Films with (111) faces and their density of states near the Fermi level and work function

The following table holds calculated density of states near the Fermi level and work function for 12 films with (111) faces. CP2K was used with LDA for all of them. The atomic positions and cells had already been relaxed with PBEsol.

```
crystal	crystal structure	film	DOS within 0.2 eV of the Fermi level (states/eV per atom)	work function (eV)
Cr(111)	–	11 Å, Cr at the surface	1.012	3.639
MnCr6(111)	–	11 Å, Mn at the surface	0.847	3.751
LaIn3(111)	Cu3Au type	10.9 Å	0.520	3.806
Sc3In(111)	Cu3Au type	7.7 Å	1.659	3.974
NiSi2(111)	fluorite	9.3 Å	0.354	4.585
Fe3Ge(111)	Cu3Au type	4.1 Å	1.149	4.631
Fe3Ni(111)	Cu3Au type	4.0 Å	1.105	4.723
AlFe3(111)	Cu3Au type	6.2 Å	1.074	4.922
MnNi3(111)	Cu3Au type	8.1 Å	1.122	4.926
Co(111)	fcc	12.0 Å	0.928	4.937
FeNi3(111)	Cu3Au type	4.0 Å	1.220	5.139
CoSi2(111)	fluorite	18.4 Å	0.475	5.251
```

For these crystals, knowing the work function does not help to guess the density of states near the Fermi level. No crystal in the table has a density of states near the Fermi level above that of Sc3In(111), which is 1.659 states/eV per atom. No crystal has one below that of NiSi2(111), which is 0.354 states/eV per atom. A similar work function does not mean a similar density of states near the Fermi level. NiSi2(111) and Fe3Ge(111) show this. Their work functions are 4.585 eV and 4.631 eV, their densities of states near the Fermi level 0.354 states/eV per atom and 1.149 states/eV per atom.